The table below lists the mean nearest-neighbour distance and surface energy of 16 films with (001) faces, all calculated with MACE-MPA-0 in MACE.

```
crystal         crystal structure    film  mean nearest-neighbour distance (Å)  surface energy (J/m²)
Sr2CuO4(001)               I4/mmm  12.4 Å                               2.1147                   0.50
CdO(001)                rock salt   4.7 Å                               2.3859                   0.54
CoTe2(001)                   Pnnm   5.9 Å                               2.4484                   0.58
GaAu(001)                    Pnma   6.5 Å                               2.6295                   0.58
CaAg(001)                    Cmcm  11.7 Å                               3.0291                   0.59
MgCu4P2(001)             P4_2/mnm   3.7 Å                               2.3068                   0.70
Al4Co3(001)                  C2/m   9.0 Å                               2.3745                   1.56
Cu4Pt(001)                   Immm  19.7 Å                               2.5505                   1.62
CoPd(001)                    C2/m   4.4 Å                               2.4786                   1.67
SnO2(001)                  rutile   6.4 Å                               2.0073                   1.67
Al3Ni2Cu2(001)               C2/m   5.9 Å                               2.3817                   1.69
Co(001)                     Fd-3m   7.6 Å                               2.3324                   2.44
Co2Cu3(001)                  Immm  18.9 Å                               2.4812                   2.85
TaNiB2(001)                  Pnma   4.1 Å                               1.9359                   2.88
ZrHf2C3(001)                 Immm   4.9 Å                               2.2757                   3.42
W(001)                        bcc  14.3 Å                               2.7233                   4.06
```

Of all entries, W(001) shows the highest surface energy and Sr2CuO4(001) the lowest. Within this table, the surface energy and the mean nearest-neighbour distance show no clear relation to each other. With surface energies of 0.58 J/m² and 0.59 J/m², CoTe2(001) and CaAg(001) are almost alike in this respect, but their mean nearest-neighbour distances, 2.4484 Å and 3.0291 Å, are clearly apart.